# Overview of density, maximum atomic spin moment and volume per atom in crystals of two elements

For 6 crystals of two elements, the density, maximum atomic spin moment and volume per atom were calculated with r2SCAN+rVV10 in VASP. The results are given below. Unlike the other columns, the mean atomic mass follows from the formula alone.

| crystal | structure | density (g/cm³) | max. spin moment of an atom (μB) | volume per atom (Å³) | mean atomic mass (u) |
|---|---|---|---|---|---|
| CrSb2 | Pnn2 | 7.1 | 3.160 | 23.16 | 99 |
| FeCl3 | R-3 | 3.0 | 3.989 | 22.71 | 41 |
| CuCl2 | C2/m | 3.5 | 0.551 | 21.05 | 45 |
| MnRh | CsCl type | 9.5 | 3.706 | 13.73 | 79 |
| CoPd | CsCl type | 10.1 | 2.190 | 13.59 | 83 |
| Fe3Pt | Cu3Au type | 11.6 | 3.060 | 13.02 | 91 |

Fe3Pt shows the highest density in the table (11.6 g/cm³). The lowest density belongs to FeCl3 (3.0 g/cm³). Ranked by density, the crystals largely fall in the reverse order in volume per atom, but the match is not exact. The tendency does not hold for CrSb2 and FeCl3. Although CrSb2 has a higher density (7.1 g/cm³ against 3.0 g/cm³), its volume per atom is larger (23.16 Å³ against 22.71 Å³). The higher density of CrSb2 compared with FeCl3 comes from heavier atoms, not tighter packing. The mean atomic mass is 99 u for CrSb2 and 41 u for FeCl3, while the volume per atom of CrSb2 is the larger.